For 17 films that contain tungsten I ran r2SCAN calculations in VASP 6.6.1. The table gives the resulting work function and density of states near the Fermi level. The structures were relaxed beforehand with PBEsol.

| crystal | crystal structure | film | work function (eV) | DOS within 0.2 eV of the Fermi level (states/eV per atom) |
|---|---|---|---|---|
| Ta7Nb2W5(100) | – | 11 Å, Nb at the surface | 3.9 | 1.04 |
| TaW2Si4Ge2(010) | Cm | 4.6 Å | 4.5 | 0.51 |
| WSi2(101) | I4/mmm | 8.9 Å | 5.1 | 0.41 |
| WMo2(100) | Fmmm | 6.3 Å | 3.9 | 1.12 |
| NbWMo(11-20) | P3m1 | 11.2 Å | 4.5 | 0.64 |
| Rh2Ir3W5(100) | – | 11 Å, Rh at the surface | 4.9 | 0.71 |
| Ta2Nb3WC6(100) | C2/m | 14.1 Å | 4.0 | 0.35 |
| AlWN2(11-20) | P3m1 | 4.5 Å | 3.3 | 0.22 |
| IrWO4(001) | P2_1/c | 7.8 Å | 4.9 | 0.44 |
| TaWO4(110) | I4_1md | 4.9 Å | 4.6 | 0.33 |
| V2WC3(10-10) | P-62c | 12.8 Å | 4.2 | 0.67 |
| WP(100) | Pnma | 8.5 Å | 5.0 | 0.51 |
| TiWSi4(010) | Amm2 | 6.7 Å | 4.7 | 0.54 |
| HfWO4(010) | Pmmm | 17.1 Å | 3.3 | 0.61 |
| Ta3W2B5(001) | – | 8 Å, W at the surface | 4.1 | 0.49 |
| TaW(100) | – | 11 Å, W at the surface | 4.0 | 0.88 |
| HfWC(11-20) | – | 8 Å, Hf at the surface | 3.5 | 0.63 |

For NbWMo(11-20) and HfWC(11-20) the density of states near the Fermi level is almost equal (0.64 states/eV per atom, 0.63 states/eV per atom). Their work functions differ clearly, 4.5 eV and 3.5 eV. There is no obvious link between the density of states near the Fermi level and the work function in these data. The 3 crystals that contain silicon have a mean work function of 4.8 eV. The others average 4.2 eV.